Table of lattice parameter b and density: crystals of space group Fddd that contain oxygen

Here are the lattice parameter b and density of 6 crystals of space group Fddd that contain oxygen. None of these values is taken from experiment: each comes from my own PBE calculation in the unnamed code.

```
crystal,b (Å),density (g/cm³)
AuHO,8.25,10.217
LiAuO,8.60,9.147
InBrO,9.93,6.176
LaHO,9.52,4.914
YHO,8.74,4.120
ScHO,8.04,3.021
```

- Among these crystals, the density of AuHO is highest, at 10.217 g/cm³, while that of ScHO is lowest, at 3.021 g/cm³.
- Sorting the crystals by density does not bring their lattice parameter b into any recognisable order.
- In the series ScHO 3.021 g/cm³, YHO 4.120 g/cm³, LaHO 4.914 g/cm³, one element moves down its group and the density increases every time.

PBE usually gives volumes slightly larger than measured, and so densities slightly too low.